The band gap, effective electron mass and effective hole mass of 8 crystals that contain germanium were obtained from revTPSS calculations run in VASP 6.6.1, and the results are tabulated here. All crystals were taken in structures that had already been relaxed with r2SCAN.

```
crystal              band gap (eV)  electron mass (mₑ)  hole mass (mₑ)
Mg3ZnSi2Ge2O12 (P1)           3.26                0.38             2.4
ZrSi2GeO8 (I-42m)             3.58                0.35             2.0
Si2GePbO8 (P3)                2.12                0.84             3.0
NbAlSiGeO8 (I-4m2)            3.41                1.68             2.3
Si2GePbO8 (P3m1)              1.56                0.64             2.7
Ge2PN3 (P2_1)                 0.92                0.54             0.5
ZrGeO4 (Pmmn)                 1.32                0.28             1.4
SiGeO4 (I4_1md)               3.37                0.34             1.2
```

Of the crystals in the table, ZrSi2GeO8 had the largest band gap, at 3.58 eV, and Ge2PN3 the smallest, at 0.92 eV. Within this table, no clear connection was found between the band gap of a crystal and its effective hole mass. Although NbAlSiGeO8 and SiGeO4 were almost equal in band gap (3.41 eV and 3.37 eV), their effective hole mass was not: 2.3 mₑ for NbAlSiGeO8 and 1.2 mₑ for SiGeO4. Not all of the crystals here are known to be makeable. Calculations of this kind did not decide this, and some exist only on paper.